# Crystals of space group R-3m: density and volume per atom

For 10 crystals of space group R-3m I ran GFN1-xTB calculations in tblite. The table gives the resulting density and volume per atom. The mean atomic mass follows from the formula alone.

| crystal | density (g/cm³) | mean atomic mass (u) | volume per atom (Å³) |
|---|---|---|---|
| Ti3V2CN4 | 6.15 | 31.4 | 8.46 |
| Ti4MoN5 | 6.19 | 35.7 | 9.59 |
| V2N | 6.32 | 38.6 | 10.15 |
| Ga3NO3 | 5.68 | 38.7 | 11.32 |
| Rh | 11.93 | 102.9 | 14.33 |
| Cu2ICl | 5.86 | 72.4 | 20.52 |
| SiGe3 | 4.30 | 61.5 | 23.73 |
| GaAs | 4.72 | 72.3 | 25.45 |
| CdPb3Se4 | 8.48 | 131.2 | 25.71 |
| GeSn4 | 5.71 | 109.5 | 31.83 |

GeSn4 has the largest volume per atom in the table, 31.83 Å³. Ti3V2CN4 has the smallest, 8.46 Å³. Crystals with a larger volume per atom mostly have a higher mean atomic mass too. SiGe3 and Rh go against this. SiGe3 has the larger volume per atom (23.73 Å³ against 14.33 Å³), yet its mean atomic mass is lower: 61.5 u against 102.9 u. The volume per atom hardly differs between GaAs (25.45 Å³) and CdPb3Se4 (25.71 Å³). The mean atomic mass does: 72.3 u against 131.2 u.